**Formation energy and density across crystals of space group Cm that contain oxygen**

The table below lists formation energy and density for 13 crystals of space group Cm that contain oxygen. These are calculated values, obtained with PBEsol using the unnamed plane-wave code. These calculations do not show which of the crystals can be made in practice, and some are known only on paper.

```
crystal       formation energy (eV/atom)  density (g/cm³)
Cu2GeO3                            -0.81             6.07
CdCu5O6                            -0.53             6.24
CaMg2ZnCd2O6                       -1.92             4.69
Nb2O5                              -2.67             4.97
WGeO5                              -1.82             6.88
Mg2ZnCd3O6                         -1.59             5.46
Ta3NbO10                           -2.83             6.86
Zn3CdO4                            -1.33             6.06
Hf2WMoO10                          -2.58             6.99
Lu2AlGaO6                          -2.87             7.48
TiNb2WO8                           -2.49             6.06
ZnCuSi2O6                          -1.85             4.79
TaNbGa2O8                          -2.45             6.02
```

At the top end of the density column sits Lu2AlGaO6 with 7.48 g/cm³. At the bottom end sits CaMg2ZnCd2O6 with 4.69 g/cm³. In this table there is no clear relation between the formation energy and the density. Among the crystals, 4 contain zinc. Their average density is 5.25 g/cm³, against 6.40 g/cm³ for the rest of the table. The formation energy is almost identical for WGeO5 (-1.82 eV/atom) and ZnCuSi2O6 (-1.85 eV/atom), while the density is quite different: 6.88 g/cm³ against 4.79 g/cm³.